For 15 point defects in crystals that contain potassium, the table gives maximum atomic spin moment and maximum gap near the Fermi level. The values come from r2SCAN calculations that I run in VASP. I relaxed the crystal structures beforehand with PBEsol, a different method from the one behind these values.

| crystal | crystal structure | defect | max. spin moment of an atom (μB) | max. gap near the Fermi level (eV) |
|---|---|---|---|---|
| KAlF4 | P4/mbm | F interstitial, cell of 25 atoms | 0.605 | 5.9 |
| KClO3 | R3m | Sr-doped, cell of 35 atoms | 0.089 | 4.9 |
| CsKIBr | Pmm2 | K vacancy, +1% biaxial strain in the (100) plane, cell of 31 atoms | 0.083 | 4.7 |
| KAlSiO4 | P6_3 | Al vacancy, cell of 41 atoms | 0.543 | 4.4 |
| RbKIBr | P4/mmm | Br vacancy, cell of 31 atoms | 0.009 | 4.0 |
| KNa4Cl5 | Immm | H interstitial, cell of 31 atoms | 0.348 | 3.1 |
| KMgF3 | cubic perovskite | Sb-doped, cell of 35 atoms | 0.339 | 3.0 |
| KReO4 | I4_1/a | H interstitial, cell of 25 atoms | 0.661 | 2.8 |
| K2PdCl4 | P4/mmm | Pd vacancy, +0.75% biaxial strain in the (001) plane, cell of 27 atoms | 0.229 | 2.7 |
| RbKTiCl6 | F-43m | Rb interstitial, cell of 37 atoms | 0.264 | 2.4 |
| KNbO3 | P4mm | Hf-doped, cell of 30 atoms | 0.077 | 2.3 |
| K2PtF6 | P-3m1 | H interstitial, cell of 28 atoms | 0.688 | 1.7 |
| K2MnS2 | Ibam | 12.5% Ba | 4.198 | 1.5 |
| K3Li3AsP | R3m | Sn-doped, cell of 32 atoms | 0.385 | 0.8 |
| KLiSnN2 | P-4m2 | Ga-doped, cell of 30 atoms | 0.135 | 0.8 |

In this table, the maximum atomic spin moment does not follow the maximum gap near the Fermi level in any clear way.